Below are 11 crystals that contain zinc with their effective electron mass and maximum zone-centre phonon frequency without LO shift, calculated with PBEsol using the unnamed code. The mean atomic mass is not a calculated result. It follows from the formula.

| crystal | structure | electron mass (mₑ) | mean atomic mass (u) | max. phonon at Γ, no LO shift (cm⁻¹) |
|---|---|---|---|---|
| MgZnH3F | Amm2 | 0.37 | 18.6 | 1499.1 |
| ZnMoO4 | I4_1/a | 1.02 | 37.6 | 849.4 |
| BaZnF4 | Cmc2_1 | 0.52 | 46.5 | 465.9 |
| ZnCuAgGeS4 | I-4 | 0.09 | 54.7 | 361.6 |
| Zn3Hg2S5 | R3m | 0.07 | 75.8 | 334.4 |
| Mg2Zn3TeSe4 | R3m | 0.11 | 68.8 | 334.1 |
| Mg2Zn2TeSe3 | R3m | 0.11 | 68.0 | 332.5 |
| Zn5Te2Se2S | R3m | 0.09 | 77.2 | 306.7 |
| Zn6Se5S | R3 | 0.11 | 68.3 | 293.9 |
| Mg5ZnSe6 | P4/mmm | 0.31 | 55.1 | 272.3 |
| Zn2TeSe | P2 | 0.06 | 84.3 | 226.7 |

- Crystals with a larger effective electron mass tend to have a lower mean atomic mass.
- The tendency does not hold for Mg2Zn3TeSe4 and ZnCuAgGeS4. With 0.11 mₑ, Mg2Zn3TeSe4 has a larger effective electron mass than ZnCuAgGeS4 (0.09 mₑ), while its mean atomic mass, 68.8 u, is higher than that of ZnCuAgGeS4 (54.7 u).
- By effective electron mass, ZnMoO4 comes out on top with 1.02 mₑ and Zn2TeSe at the bottom with 0.06 mₑ.